Below are the band gap and ionisation energy of 9 single layers. Every value was computed with PBEsol using Quantum ESPRESSO 7.5.

| crystal | band gap (eV) | ionisation energy (eV) |
|---|---|---|
| HgSbS3 | 1.228 | 6.2 |
| MnCdBr3Cl | 1.693 | 6.0 |
| NbRhS4 | 0.211 | 5.8 |
| SnSiO3 | 3.728 | 5.6 |
| BiPS3 | 0.691 | 5.6 |
| AlGaPBr | 0.435 | 5.4 |
| InCl | 2.649 | 5.2 |
| Sc2Te2Se | 0.528 | 5.2 |
| ZrF2 | 1.581 | 4.3 |

In this set, NbRhS4 has the smallest band gap, at 0.211 eV, and SnSiO3 the largest band gap, at 3.728 eV. We see no consistent pattern between the ionisation energy and the band gap among these entries.